Table of longitudinal speed of sound and Poisson's ratio for crystals of four elements

For 7 crystals of four elements, longitudinal speed of sound and Poisson's ratio were computed at the PET-OMAD-S level with UPET, as listed below. The column of mean atomic mass was taken from the formulas, not computed.

| crystal | structure | mean atomic mass (u) | longitudinal speed of sound (km/s) | Poisson's ratio |
|---|---|---|---|---|
| Li3NbTeS3 | R3m | 42.2 | 2.611 | 0.2704 |
| Sr3CaBr2N2 | Pm | 61.3 | 4.508 | 0.2360 |
| Al3In2SbAs4 | Cm | 73.2 | 4.534 | 0.2867 |
| Hf4Ni4Ge3Sn | P-43m | 107.1 | 4.742 | 0.2757 |
| LaRu3SiGe | P6_3/mmc | 90.5 | 5.488 | 0.3090 |
| Sr3VPO8 | R3m | 36.4 | 5.614 | 0.2972 |
| LuScP2O8 | I-4m2 | 34.2 | 7.053 | 0.2900 |

The Poisson's ratio is highest for LaRu3SiGe at 0.3090 and lowest for Sr3CaBr2N2 at 0.2360. Where the longitudinal speed of sound is higher, the Poisson's ratio is usually higher too. Counterexample: LuScP2O8, longitudinal speed of sound 7.053 km/s, Poisson's ratio 0.2900, against LaRu3SiGe, longitudinal speed of sound 5.488 km/s, Poisson's ratio 0.3090. The longitudinal speed of sound is higher for LuScP2O8, the Poisson's ratio lower. With longitudinal speeds of sound of 4.508 km/s and 4.534 km/s, Sr3CaBr2N2 and Al3In2SbAs4 are almost equal in longitudinal speed of sound, while their Poisson's ratios of 0.2360 and 0.2867 differ clearly. Calculations of this kind do not show whether all of these crystals can be made. Some of them exist only on paper.